# Computed densities of states near the Fermi level across crystals of space group R-3m

Calculated densities of states near the Fermi level are given for 9 crystals of space group R-3m, using vdW-DF-C09 as implemented in SIESTA. Crystal structures were relaxed beforehand with PBE. Mean atomic masses follow directly from the chemical formulae and were not computed.

```
crystal,mean atomic mass (u),DOS within 0.2 eV of the Fermi level (states/eV per atom)
NaAg4Sb2,99.71,0.302
HfNb4C5,61.02,0.257
PtTe,161.34,0.477
CdAg4Sb2,112.49,0.331
Cu2AgPt,107.51,0.368
MgAg4Sb2,99.90,0.209
Ag4PbSb2,126.03,0.233
LiAg4Sb2,97.42,0.315
CoRh,80.92,1.597
```

Among all entries, CoRh has the highest density of states near the Fermi level at 1.597 states/eV per atom, while MgAg4Sb2 has the lowest at 0.209 states/eV per atom. The tabulated values show no consistent link between mean atomic mass and density of states near the Fermi level. The 6 crystals that contain silver have a mean density of states near the Fermi level of 0.293 states/eV per atom, the others 0.777 states/eV per atom.